Volume per atom and density of states near the Fermi level of crystals that contain molybdenum

Below are calculated volume per atom and density of states near the Fermi level for 12 crystals that contain molybdenum. Method: optB86b-vdW, program: VASP 6.6.1. Mean atomic mass is listed for reference. It follows from the formula.

| crystal | structure | mean atomic mass (u) | volume per atom (Å³) | DOS within 0.2 eV of the Fermi level (states/eV per atom) |
|---|---|---|---|---|
| Ti2NbMoC4 | P2/m | 41.6 | 10.4 | 0.38 |
| TiMoN2 | P4/mmm | 43.0 | 9.8 | 0.59 |
| HfTi2MoC4 | P2/m | 52.3 | 10.7 | 0.38 |
| NbMo2CN2 | P3m1 | 54.1 | 10.5 | 0.33 |
| WMoSi4 | P4/mmm | 65.4 | 13.6 | 0.09 |
| Mo2Si | P-62m | 73.3 | 14.6 | 0.62 |
| MnMo | CsCl type | 75.4 | 13.1 | 1.49 |
| TaWMoN3 | P3m1 | 83.8 | 10.4 | 0.46 |
| ReMoSe2S2 | P-6m2 | 84.0 | 18.7 | 0.40 |
| OsMo3 | Pm-3n | 119.5 | 15.3 | 1.05 |
| WMo | CsCl type | 139.9 | 15.8 | 0.54 |
| Ta5Mo3 | P4/mmm | 149.1 | 16.9 | 0.89 |

The largest volume per atom belongs to ReMoSe2S2 (18.7 Å³), the smallest to TiMoN2 (9.8 Å³). As a rule, though with exceptions, the volume per atom is larger where the mean atomic mass is higher. This does not hold for TaWMoN3 and WMoSi4, though: the mean atomic mass of TaWMoN3 is higher (83.8 u compared with 65.4 u), yet its volume per atom is smaller than that of WMoSi4 (10.4 Å³ compared with 13.6 Å³). The mean atomic mass hardly differs between TaWMoN3 (83.8 u) and ReMoSe2S2 (84.0 u), yet the volume per atom does: 10.4 Å³ against 18.7 Å³.